Here we look at 14 films that contain tin. Their surface energy and minimum direct gap were calculated with PBEsol, using VASP 6.6.1, and are given in the table.

| crystal | crystal structure | film | surface energy (J/m²) | minimum direct gap (eV) |
|---|---|---|---|---|
| SnF2(111) | fluorite | 16.7 Å | 0.1 | 3.2 |
| NaSnS2(11-20) | R-3m | 7.7 Å | 0.2 | 1.3 |
| GeSnTeSe(010) | Cm | 4.2 Å | 0.2 | 0.7 |
| BaAg2SnS4(010) | I222 | 3.6 Å | 0.3 | 2.1 |
| Sn4PbTe4Se(100) | I4/mmm | 8.8 Å | 0.3 | 0.3 |
| Na4SnS4(001) | P-42_1c | 6.9 Å | 0.4 | 2.1 |
| GeSn4Te4Se(11-20) | R3m | 6.5 Å | 0.4 | 0.4 |
| SnSe2(110) | I-42d | 10.2 Å | 0.5 | 1.1 |
| SrSnO2(010) | P2_1/m | 8.9 Å | 0.5 | 2.1 |
| Ca2ZrSnS6(010) | P2_1/c | 10.5 Å | 0.6 | 0.9 |
| SnS2(110) | I-42d | 12.2 Å | 0.6 | 1.5 |
| MgSnO3(0001) | R-3 | 14.1 Å | 1.0 | 3.0 |
| SnO2(110) | rutile | 10.1 Å | 1.2 | 0.8 |
| Sn3N4(0001) | P6_3/m | 6.9 Å | 1.4 | 0.2 |

We looked for a link between the minimum direct gap and the surface energy, but in this table there is no clear one. The 3 crystals that contain oxygen have a mean surface energy of 0.9 J/m², compared with 0.5 J/m² for the others. Looking at the surface energy, the two ends are Sn3N4(0001) (1.4 J/m²) and SnF2(111) (0.1 J/m²).